For 8 crystals of space group P6_3/mmc, rev-vdW-DF2 calculations in CP2K yield the band gap and Poisson's ratio shown in the table.

```
crystal  band gap (eV)  Poisson's ratio
MoTe2              0.7            0.209
WSe2               1.0            0.211
WMo3S8             0.8            0.224
InTe               0.2            0.267
InS                0.5            0.278
InSe               0.2            0.280
RuS2               0.0            0.328
NbP                0.0            0.376
```

In general, where the band gap is larger, the Poisson's ratio is lower. WSe2 and MoTe2 go the other way. WSe2 has the larger band gap, 1.0 eV against 0.7 eV, and still its Poisson's ratio is higher, 0.211 against 0.209. Replacing one element by the next in its group gives no consistent change in Poisson's ratio: InS 0.278, InSe 0.280, InTe 0.267. At 0.376, the Poisson's ratio of NbP is the highest in the set. MoTe2 has the lowest, 0.209.